Results: outward shift of the neighbours and maximum shift of a host atom of point defects in crystals that contain selenium

The values of outward shift of the neighbours and maximum shift of a host atom shown here for 12 point defects in crystals that contain selenium come from PBE calculations carried out in the unnamed code.

| crystal | crystal structure | defect | mean outward shift of neighbours (Å) | max. shift of a host atom (Å) |
|---|---|---|---|---|
| Tl3AsSe3 | R3m | As vacancy, cell of 27 atoms | −0.8 | 2.2 |
| Ga4FeAgSe8 | C2 | Se vacancy (site 2 of 4), cell of 27 atoms | 0.7 | 0.7 |
| AgSe | zinc blende | Se vacancy, cell of 31 atoms | 0.6 | 0.6 |
| Cu2HgSnSe4 | I-42m | Sn-on-Se antisite, cell of 32 atoms | 0.1 | 0.5 |
| SrHfSe6 | – | Hf-on-Sr antisite, sheet, cell of 32 atoms | −0.3 | 0.4 |
| ZnHg2SeS2 | P3m1 | Hg-on-Zn antisite, cell of 24 atoms | 0.2 | 0.2 |
| NaLuSeS | I4_1md | Na-on-Lu antisite, cell of 32 atoms | 0.1 | 0.2 |
| Cd2SnSe3 | P-3m1 | Cd vacancy, cell of 23 atoms | 0.1 | 0.2 |
| Cd2TeSe | P3m1 | Se-on-Te antisite, cell of 36 atoms | −0.1 | 0.1 |
| SnPb2Se3 | P-3m1 | Sn vacancy, cell of 23 atoms | 0.0 | 0.1 |
| MnSe | R-3m | Mn vacancy, cell of 27 atoms | 0.1 | 0.1 |
| Pb4TeSeS2 | P2/m | Te-on-Se antisite, cell of 32 atoms | 0.1 | 0.1 |

The outward shift of the neighbours ranges from −0.8 Å for the As vacancy in Tl3AsSe3 up to 0.7 Å for the Se vacancy in Ga4FeAgSe8. The table shows no clear relationship between the outward shift of the neighbours and the maximum shift of a host atom.